### Band gaps in crystals that contain oxygen, calculated values

Values of band gaps for 9 crystals that contain oxygen. They were calculated in Quantum ESPRESSO 7.5 with PW91. Structures were relaxed with PBE before these calculations. The mean atomic mass is given for reference. It follows directly from the formula.

| crystal | structure | band gap (eV) | mean atomic mass (u) |
|---|---|---|---|
| HfO2 | P4_2/nmc | 4.8 | 70.16 |
| Sr2TiSnO6 | I4/m | 2.8 | 43.78 |
| KNbO3 | R3m | 2.5 | 36.00 |
| MgZn3O4 | Amm2 | 1.3 | 35.56 |
| GeO2 | rutile | 1.2 | 34.88 |
| SrCaTi2O6 | Cmcm | 2.1 | 31.94 |
| LiNbO3 | R3c | 3.5 | 29.57 |
| TiO2 | Pbcn | 2.6 | 26.62 |
| SiO2 | P6_222 | 5.6 | 20.03 |

Band gap ranges from 1.2 eV for GeO2 to 5.6 eV for SiO2. Sorting by band gap does not put the mean atomic mass in any clear order.